Calculated change in volume per atom and distance to the site's neighbours of rubidium-doped crystals

Calculations with r2SCAN in VASP 6.6.1 provided the change in volume per atom and distance to the site's neighbours of the 9 rubidium-doped crystals listed here.

| crystal | crystal structure | defect | change in volume (%) | mean distance to neighbours (Å) |
|---|---|---|---|---|
| KHF2 | I4/mcm | Rb-doped, cell of 32 atoms | 2.1 | 2.82 |
| KBe2BO3F2 | R32 | Rb-doped, cell of 36 atoms | 2.0 | 2.82 |
| K3TaO8 | I-42m | Rb-doped, cell of 24 atoms | 1.8 | 2.77 |
| K2MoO4 | C2/m | Rb-doped, cell of 28 atoms | 1.6 | 2.89 |
| K2ZrO3 | Pnma | Rb-doped, cell of 24 atoms | 1.4 | 2.93 |
| BaTiO3 | P4mm | Rb-doped, cell of 40 atoms | 1.0 | 2.89 |
| BaAgBi | P6_3/mmc | Rb-doped, cell of 24 atoms | 0.9 | 3.75 |
| CsCd4As3 | P4/mmm | Rb-doped, cell of 32 atoms | -0.7 | 4.18 |
| CsHg2 | cubic Laves | Rb-doped, cell of 24 atoms | -1.1 | 3.92 |

Of the crystals listed, Rb-doped KHF2 has the largest change in volume per atom (2.1 %) and Rb-doped CsHg2 the smallest (-1.1 %). The change in volume per atom and the distance to the site's neighbours tend to run in opposite directions: a larger change in volume per atom usually comes with a smaller distance to the site's neighbours. The tendency fails for Rb-doped KHF2 and Rb-doped K3TaO8. Although Rb-doped KHF2 has the larger change in volume per atom, 2.1 % against 1.8 %, its distance to the site's neighbours of 2.82 Å is larger than the 2.77 Å of Rb-doped K3TaO8. Of the crystals in the table, 5 contain potassium. Their mean change in volume per atom is 1.8 %, while the others average 0.0 %.